# Ionisation energy and minimum direct gap for films that contain silicon

The table below gives the ionisation energy and minimum direct gap of 7 films that contain silicon, which I calculated with PBEsol in the unnamed code.

| crystal | crystal structure | film | ionisation energy (eV) | minimum direct gap (eV) |
|---|---|---|---|---|
| SiO2(0001) | – | 13 Å, O at the surface | 8.4 | 3.83 |
| SiC(10-10) | P6_3mc | 5.3 Å, H-capped | 5.1 | 3.04 |
| SnSiO4(100) | I-4 | 13.1 Å | 8.1 | 2.55 |
| SiSn(10-10) | wurtzite | 3.7 Å, H-capped | 4.9 | 1.42 |
| Si3Sn(100) | C2/m | 9.9 Å, H-capped | 4.7 | 0.93 |
| Cd2SiSnP4(100) | I-4 | 11.5 Å | 5.1 | 0.87 |
| Si2Sn(100) | Imma | 8.1 Å, H-capped | 4.5 | 0.66 |

I find the largest value of minimum direct gap for SiO2(0001), 3.83 eV, and the smallest for Si2Sn(100), 0.66 eV. On the whole, the ionisation energy rises with the minimum direct gap, though not for every pair. SiSn(10-10) and Cd2SiSnP4(100) go against this: SiSn(10-10) has the larger minimum direct gap of the two (1.42 eV against 0.87 eV), yet its ionisation energy is lower (4.9 eV against 5.1 eV).